For 9 point defects in crystals that contain gallium we calculated the maximum gap near the Fermi level and maximum shift of a host atom with PBE, using VASP, and collected the results in the table below.

```
crystal	crystal structure	defect	max. gap near the Fermi level (eV)	max. shift of a host atom (Å)
GaSb3Te4Se2	–	Te vacancy (site 2 of 4), sheet, cell of 19 atoms	0.38	1.20
ScGa3O6	R3	Ga-on-Sc antisite, cell of 40 atoms	2.75	0.09
GaAlN2	P3m1	N vacancy (next to 1 Al and 3 Ga), cell of 31 atoms	1.79	0.09
AlGaIn2N4	P3m1	In-on-Ga antisite, cell of 32 atoms	0.41	0.14
GaP	I-4m2	P interstitial, +1.2% biaxial strain in the (001) plane, cell of 33 atoms	0.88	0.77
Ga3InN4	P6_3mc	In vacancy, cell of 31 atoms	0.39	0.19
AlGa3O6	R3	Ga-on-Al antisite, cell of 40 atoms	2.92	0.07
AlGa4InP6	P3m1	In-on-Ga antisite (site 2 of 4), cell of 36 atoms	0.96	0.14
CaGa4O7	C2/c	O vacancy (site 1 of 4), cell of 23 atoms	2.50	0.33
```

Of the crystals listed, the Ga-on-Al antisite in AlGa3O6 has the largest maximum gap near the Fermi level (2.92 eV) and the Te vacancy in GaSb3Te4Se2 the smallest (0.38 eV). As a rule, the maximum gap near the Fermi level is smaller where the maximum shift of a host atom is larger. This is a tendency, not a strict law. Compare the O vacancy in CaGa4O7 with the In-on-Ga antisite in AlGaIn2N4. Although the O vacancy in CaGa4O7 has the larger maximum shift of a host atom (0.33 Å, against 0.14 Å), its maximum gap near the Fermi level of 2.50 eV is larger than the 0.41 eV of the In-on-Ga antisite in AlGaIn2N4. The 3 crystals that contain oxygen have a mean maximum gap near the Fermi level of 2.72 eV. The others have a mean of 0.80 eV.